We calculated the band gaps of 11 crystals of four elements. The method was HSE03, and the program was VASP. Structural relaxation was done separately, using r2SCAN. The mean atomic mass is derived from the formula of each crystal. It is not an output of the calculations.

| crystal | mean atomic mass (u) | band gap (eV) |
|---|---|---|
| LiVPO5 (Aem2) | 21.11 | 3.21 |
| Na3AgC2O6 (P-6m2) | 24.74 | 3.13 |
| Sc2AlInO6 (Cm) | 32.77 | 4.92 |
| Al3Ga2InN6 (Cm) | 34.94 | 3.03 |
| Hf2TiSiO8 (Cmm2) | 46.74 | 3.45 |
| K2TaBiO6 (P4/mmm) | 56.41 | 0.00 |
| Ba2CoWO6 (Fm-3m) | 61.34 | 0.00 |
| Si3Ge6SnPb2 (P31m) | 87.76 | 0.00 |
| Cd4TeSe2S (Cm) | 95.91 | 1.13 |
| ZnPbTeS (R3m) | 108.06 | 1.19 |
| HfInIrRu (F-43m) | 146.65 | 0.00 |

The band gap generally decreases with increasing mean atomic mass. This holds for most, though not necessarily all, of the crystals. ZnPbTeS and K2TaBiO6 run against this trend. ZnPbTeS has the higher mean atomic mass (108.06 u against 56.41 u). Yet its band gap is larger, at 1.19 eV against 0.00 eV. Sc2AlInO6 and LiVPO5 likewise depart from the tendency. Of the two, Sc2AlInO6 has the higher mean atomic mass (32.77 u against 21.11 u). Its band gap (4.92 eV) is still larger than that of LiVPO5 (3.21 eV).